**Calculated density of states near the Fermi level, maximum shift of a host atom and outward shift of the neighbours of iridium vacancies in crystals that contain iridium**

The table lists the density of states near the Fermi level, maximum shift of a host atom and outward shift of the neighbours of 12 iridium vacancies in crystals that contain iridium, as calculated at the PBEsol level with VASP.

```
crystal   crystal structure                        defect  DOS within 0.4 eV of the Fermi level (states/eV per atom)  max. shift of a host atom (Å)  mean outward shift of neighbours (Å)
ScIr2           cubic Laves  Ir vacancy, cell of 23 atoms                                                        0.8                          0.034                                 −0.03
Ba2IrO4              I4/mmm  Ir vacancy, cell of 34 atoms                                                        0.6                          0.344                                  0.21
PtIrSi2              Pmc2_1  Ir vacancy, cell of 31 atoms                                                        0.2                          0.133                                 −0.05
Zr2Ir                I4/mcm  Ir vacancy, cell of 23 atoms                                                        1.2                          0.059                                 −0.02
IrMoO5                 Amm2  Ir vacancy, cell of 27 atoms                                                        0.3                          0.233                                  0.10
IrRe3                I4/mmm  Ir vacancy, cell of 31 atoms                                                        0.8                          0.066                                 −0.05
Zn11Ir2               I-43m  Ir vacancy, cell of 25 atoms                                                        0.3                          0.163                                 −0.06
SrIrP                 P2_13  Ir vacancy, cell of 23 atoms                                                        0.3                          0.091                                  0.05
CoIrSi4              P4/mmm  Ir vacancy, cell of 23 atoms                                                        0.3                          0.060                                 −0.06
Ir2RuSi6              P-3m1  Ir vacancy, cell of 35 atoms                                                        0.4                          0.856                                 −0.19
CuIr                WC type  Ir vacancy, cell of 35 atoms                                                        1.0                          0.059                                 −0.02
YIr2            cubic Laves  Ir vacancy, cell of 23 atoms                                                        0.7                          0.049                                  0.01
```

Within this table, the density of states near the Fermi level shows no recognisable trend with the outward shift of the neighbours. The 3 crystals that contain silicon have a mean outward shift of the neighbours of −0.10 Å, while the mean for the others is 0.02 Å. The largest outward shift of the neighbours in the table is found for the Ir vacancy in Ba2IrO4 (0.21 Å), and the smallest for the Ir vacancy in Ir2RuSi6 (−0.19 Å).